## Films with (100) faces compared by electron affinity, band gap and ionisation energy

Values of electron affinity, band gap and ionisation energy were computed with LDA in CP2K for 15 films with (100) faces. They are listed below. The calculations used crystal structures relaxed with PBE.

```
crystal           crystal structure              film  electron affinity (eV)  band gap (eV)  ionisation energy (eV)
TiO2(100)                      C2/m             5.9 Å                   5.029           3.15                    8.18
KLaTi2O6(100)                 I-42m             8.3 Å                   4.105           2.15                    6.26
Mg5ZnO6(100)                   C2/m            12.8 Å                   2.345           2.98                    5.33
MgZnF4(100)                 P-42_1m             7.1 Å                   4.946           4.35                    9.29
Al2O3(100)                     Pbcn            14.2 Å                   2.360           4.04                    6.40
Al3Ga2As2P3(100)               Imm2             7.9 Å                   4.279           1.27                    5.55
LaAl2BiO6(100)                I-42m             8.1 Å                   4.143           2.15                    6.29
Ga2In3As5(100)                I-4m2             8.5 Å                   4.224           0.71                    4.94
ScInO3(100)                    C2/m            11.5 Å                   4.809           2.24                    7.05
K2CdSiSe4(100)                  I-4             7.5 Å                   3.867           1.41                    5.28
Si(100)                        C2/m  10.4 Å, H-capped                   3.665           1.16                    4.82
Ga2SeS2(100)                   Imm2             7.5 Å                   4.079           2.02                    6.10
Zn4CdSe5(100)                 I-4m2             8.2 Å                   4.231           1.51                    5.74
Si2Ge3Sn(100)                 I-4m2   4.1 Å, H-capped                   3.195           1.42                    4.61
Ga2O3(100)                     C2/m            12.1 Å                   5.672           1.81                    7.48
```

The band gap ranges from 0.71 eV for Ga2In3As5(100) to 4.35 eV for MgZnF4(100). For most crystals in the table, a higher ionisation energy corresponds to a larger band gap. The trend is broken by Ga2O3(100) and Mg5ZnO6(100). With 7.48 eV, Ga2O3(100) has a higher ionisation energy than Mg5ZnO6(100) with 5.33 eV, but the band gap of Ga2O3(100) (1.81 eV) is smaller than that of Mg5ZnO6(100) (2.98 eV). Separating the 3 crystals that contain silicon from the others gives mean band gaps of 1.33 eV and 2.36 eV, respectively. For Mg5ZnO6(100) and K2CdSiSe4(100), the ionisation energy is nearly the same (5.33 eV, 5.28 eV), whereas the band gap is 2.98 eV for Mg5ZnO6(100) and 1.41 eV for K2CdSiSe4(100).